Calculated Debye temperature and minimum direct gap for crystals of three elements

Here are 12 crystals of three elements, each with its Debye temperature and minimum direct gap. None of these numbers is measured. They come from AM05 calculations that I ran in SIESTA.

| crystal | elastic Debye temperature (K) | minimum direct gap (eV) |
|---|---|---|
| Cu3AgO2 (R-3m) | 158.5 | 0.77 |
| Zn2HgS3 (P3m1) | 260.7 | 0.84 |
| ZnCd3Se4 (P-43m) | 197.4 | 0.84 |
| MgHgS2 (R3m) | 213.0 | 0.93 |
| AgAu3O2 (R-3m) | 120.2 | 1.03 |
| MgCd2Se3 (P6_3mc) | 195.8 | 1.18 |
| BaMg2Sb2 (P-3m1) | 251.1 | 1.58 |
| Mg2Zn3Se5 (R3m) | 248.5 | 1.65 |
| MgZnSe2 (P6_3mc) | 246.1 | 1.72 |
| Ga2CdO4 (I-4) | 298.8 | 1.77 |
| LiAl5S8 (F-43m) | 490.1 | 2.11 |
| CaClF (P4/nmm) | 390.7 | 5.77 |

I see a general tendency for the Debye temperature to be higher when the minimum direct gap is larger. It is a tendency, not a law. MgCd2Se3 and Zn2HgS3 break the pattern. With 1.18 eV, MgCd2Se3 has the larger minimum direct gap (against 0.84 eV for Zn2HgS3), while its Debye temperature of 195.8 K is lower than the 260.7 K of Zn2HgS3.

LiAl5S8 has the highest Debye temperature here (490.1 K), while AgAu3O2 sits at the other end with 120.2 K. On average, the Debye temperature is 321.3 K for the 3 crystals that contain sulfur and 234.1 K for the rest.